Calculated ionisation energy, surface energy and minimum direct gap for films with (100) faces

Here we compare ionisation energy, surface energy and minimum direct gap for 9 films with (100) faces. The values come from calculations with PBE, run in SIESTA.

<table>
<tr><th>crystal</th><th>crystal structure</th><th>film</th><th>ionisation energy (eV)</th><th>surface energy (J/m²)</th><th>minimum direct gap (eV)</th></tr>
<tr><td>ZrO2(100)</td><td>P4_2/nmc</td><td>9.1 Å</td><td>4.902</td><td>1.45</td><td>3.0</td></tr>
<tr><td>HfO2(100)</td><td>P4_2/mnm</td><td>4.9 Å</td><td>7.490</td><td>1.20</td><td>4.4</td></tr>
<tr><td>LiBeAs(100)</td><td>P4/nmm</td><td>5.6 Å</td><td>4.253</td><td>0.84</td><td>0.6</td></tr>
<tr><td>NbVO5(100)</td><td>Pmn2_1</td><td>5.6 Å</td><td>7.112</td><td>0.45</td><td>2.2</td></tr>
<tr><td>HfTiO4(100)</td><td>Pmn2_1</td><td>3.9 Å</td><td>7.417</td><td>0.45</td><td>4.2</td></tr>
<tr><td>In5Sb4As(100)</td><td>I-4m2</td><td>7.0 Å</td><td>4.497</td><td>0.41</td><td>0.5</td></tr>
<tr><td>In5As4P(100)</td><td>I-4m2</td><td>4.3 Å</td><td>5.091</td><td>0.40</td><td>1.6</td></tr>
<tr><td>TiGeO4(100)</td><td>Cmmm</td><td>6.5 Å</td><td>7.700</td><td>0.31</td><td>2.3</td></tr>
<tr><td>Nb2S5(100)</td><td>C2</td><td>19.5 Å</td><td>6.079</td><td>0.16</td><td>0.7</td></tr>
</table>

As a rule, a higher ionisation energy goes with a larger minimum direct gap. Some crystals may not follow it. One exception is NbVO5(100) compared with ZrO2(100). The ionisation energy of NbVO5(100) is higher (7.112 eV against 4.902 eV). Its minimum direct gap, 2.2 eV, is still smaller than the 3.0 eV of ZrO2(100). The 5 crystals that contain oxygen have a mean minimum direct gap of 3.2 eV. The others average 0.8 eV.